### Calculated density, band gap and mean nearest-neighbour distance of crystals of space group P-4m2 that contain sulfur

Each of the 6 crystals of space group P-4m2 that contain sulfur in the table has its density, band gap and mean nearest-neighbour distance from a calculation with WC, run in SIESTA 5.4.2.

```
crystal  density (g/cm³)  band gap (eV)  mean nearest-neighbour distance (Å)
Hg2SeS             7.633          0.000                                 2.60
Cd2SeS             5.344          0.820                                 2.55
Zn2TeS             5.041          0.989                                 2.44
MgHgS2             4.910          1.258                                 2.49
Zn2SeS             4.702          1.655                                 2.38
MgPbS2             4.252          0.953                                 2.58
```

There is a tendency for the density to be lower in crystals whose band gap is larger. Compare MgHgS2 with MgPbS2: a larger band gap for MgHgS2 (1.258 eV against 0.953 eV) comes with a higher density (4.910 g/cm³ against 4.252 g/cm³). Of all entries, Hg2SeS shows the highest density and MgPbS2 the lowest density. As a rule, WC gives band gaps below the measured ones.